### Calculated density and volume per atom for crystals of space group Fm-3m

Let us work through a set of 8 crystals of space group Fm-3m. Their density and volume per atom were calculated with the unnamed plane-wave code at the PBE level and are listed below. The mean atomic mass is not a result of the calculations. It follows directly from the chemical formula.

```
crystal  density (g/cm³)  volume per atom (Å³)  mean atomic mass (u)
LiAu6              15.19                  18.6                169.82
La3F                6.44                  28.1                108.93
As                  5.56                  22.4                 74.92
BeRuF6              3.69                  12.6                 28.01
K3Pb                2.92                  46.2                 81.12
Be7Br               2.82                  10.5                 17.87
B                   2.75                   6.5                 10.81
TiH6                2.32                   5.5                  7.70
```

The largest volume per atom in the table belongs to K3Pb (46.2 Å³). The smallest belongs to TiH6 (5.5 Å³). There is a clear tendency here: where the volume per atom is larger, the mean atomic mass is usually higher too. Compare K3Pb and LiAu6. K3Pb has the larger volume per atom, 46.2 Å³ against 18.6 Å³. But its mean atomic mass, 81.12 u, is lower than the 169.82 u of LiAu6.